# Calculated volume per atom, band gap and density of crystals of three elements

For 13 crystals of three elements we collect here the volume per atom, band gap and density, obtained from calculations with PBEsol+D3(BJ) in SIESTA.

```
crystal           volume per atom (Å³)  band gap (eV)  density (g/cm³)
MgCO3 (R-3c)                     9.193            4.9              3.0
Al3Ga2P5 (I-4m2)                20.168            1.4              3.1
Al2InP3 (Imm2)                  21.649            1.4              3.3
Al5As4N (R3m)                   20.045            0.0              3.7
SrMg2As2 (P-3m1)                23.845            1.3              4.0
MgIn2S4 (spinel)                22.126            1.7              4.1
AlIn2P3 (P3m1)                  23.437            1.3              4.1
ZnGeP2 (I-42d)                  19.614            1.1              4.2
Ga3P2N (P3m1)                   16.995            0.0              4.6
Mg5ZnTe6 (P-31m)                24.828            0.0              5.3
Ga2InAs3 (Imm2)                 24.214            0.2              5.5
In6Sb5As (P3m1)                 32.966            0.0              5.8
GeSnO4 (Cmmm)                   10.945            0.5              6.5
```

A useful split is between the 4 crystals that contain magnesium and the others. The mean band gap is 2.0 eV for the former and 0.7 eV for the latter. On the whole, the band gap is smaller in crystals whose density is higher, although not in every case. A counterexample is provided by ZnGeP2 and Al5As4N. With a density of 4.2 g/cm³, ZnGeP2 lies above Al5As4N at 3.7 g/cm³, but its band gap, at 1.1 eV, is larger than the 0.0 eV found for Al5As4N.